The table lists the formation energy, volume per atom and band gap of 8 crystals that contain aluminium, calculated with r2SCAN+rVV10 in VASP. Unlike the other columns, the mean atomic mass is not calculated but taken from the formula.

| crystal | formation energy (eV/atom) | mean atomic mass (u) | volume per atom (Å³) | band gap (eV) |
|---|---|---|---|---|
| AlGaAsN (R3m) | -0.1594 | 46.41 | 16.7 | 0.0 |
| Al2GaBi3 (Imm2) | 0.0253 | 125.10 | 31.8 | 0.0 |
| ScHfAl (P4/nmm) | -0.2213 | 83.48 | 21.8 | 0.0 |
| ZrTiAl6 (P4/nmm) | -0.4837 | 37.62 | 16.3 | 0.0 |
| Al2PN (Amm2) | -0.5908 | 24.74 | 15.3 | 0.6 |
| InAlSb2 (P3m1) | -0.1913 | 96.33 | 31.9 | 0.9 |
| InAlN2 (P3m1) | -0.8280 | 42.45 | 12.9 | 1.4 |
| AlGa2BN4 (P3m1) | -0.6652 | 29.16 | 9.1 | 3.0 |

InAlSb2 has the largest volume per atom in the table, 31.9 Å³, and AlGa2BN4 the smallest, 9.1 Å³. In most cases, a crystal with a higher mean atomic mass also has a larger volume per atom. Compare Al2GaBi3 with InAlSb2. The mean atomic mass of Al2GaBi3 is higher (125.10 u against 96.33 u), while its volume per atom is smaller (31.8 Å³ against 31.9 Å³).